In a series of GPAW calculations with RPBE, the band gap and effective electron mass were determined for 10 crystals that contain selenium, and the table summarizes the outcome. The crystal structures were taken from an earlier relaxation with PBEsol. No calculation was needed for the mean atomic mass, which is obtained directly from the chemical formula.

\begin{tabular}{lrrr}
\hline
crystal & mean atomic mass (u) & band gap (eV) & electron mass (mₑ) \\
\hline
FeSeS (P2\_12\_12) & 55.63 & 0.546 & 1.5 \\
ZrSnSe4 (I-4) & 87.64 & 0.849 & 0.7 \\
GeSeS (C2) & 61.22 & 1.836 & 0.7 \\
ZrHf3Se8 (P-42m) & 104.87 & 0.482 & 0.4 \\
Li2Se (antifluorite) & 30.95 & 3.092 & 0.4 \\
MgPb2SeS2 (P-3m1) & 96.97 & 0.413 & 0.3 \\
In2SeS (Pmn2\_1) & 85.17 & 0.650 & 0.2 \\
GePbSeS (Pmn2\_1) & 97.72 & 0.440 & 0.2 \\
MgZnSe2 (R3m) & 61.91 & 1.849 & 0.1 \\
Zn3Te2Se (P3m1) & 88.39 & 0.855 & 0.1 \\
\hline
\end{tabular}

Of all the crystals listed, Li2Se shows the largest band gap (3.092 eV) and MgPb2SeS2 the smallest (0.413 eV). As a rule, though not without exceptions, the crystals with a higher mean atomic mass are those with a smaller band gap. One pair that departs from this trend is Zn3Te2Se and FeSeS. Although the mean atomic mass of Zn3Te2Se is higher (88.39 u compared with 55.63 u), its band gap of 0.855 eV is larger than the 0.546 eV found for FeSeS. Another exception is found when ZrHf3Se8 is compared with MgPb2SeS2. With 104.87 u against 96.97 u, ZrHf3Se8 has the higher mean atomic mass of the two, yet its band gap is larger, namely 0.482 eV as opposed to 0.413 eV for MgPb2SeS2. Measured band gaps are usually larger than those calculated with RPBE.